## Calculated volume per atom and band gap for crystals of space group Fm-3m

Below are the volume per atom and band gap of 12 crystals of space group Fm-3m. All values come from PBEsol calculations run in the unnamed code.

| crystal | volume per atom (Å³) | band gap (eV) |
|---|---|---|
| Cs2TeCl6 | 31.61 | 2.58 |
| Cs2InAgCl6 | 27.99 | 0.79 |
| BaZr3 | 24.97 | 0.00 |
| In3Au | 22.86 | 0.00 |
| Sr2MgReS6 | 21.45 | 0.00 |
| Ta3W | 17.05 | 0.00 |
| Nb3Ru | 16.26 | 0.00 |
| Na2AgPdF6 | 15.36 | 0.00 |
| Ba2LuSbO6 | 14.47 | 3.60 |
| KBaHf2O6 | 14.29 | 0.00 |
| BaSrTi2O6 | 12.16 | 1.83 |
| Ca2LiOsO6 | 11.00 | 0.00 |

No consistent trend links the volume per atom to the band gap across these crystals. A mean volume per atom of 12.98 Å³ is found for the 4 crystals that contain oxygen. The other crystals average 22.19 Å³.

The volume per atom ranges from 11.00 Å³ for Ca2LiOsO6 to 31.61 Å³ for Cs2TeCl6. A close match in volume per atom (14.47 Å³ for Ba2LuSbO6, 14.29 Å³ for KBaHf2O6) does not carry over to band gap, which is 3.60 eV for Ba2LuSbO6 and 0.00 eV for KBaHf2O6.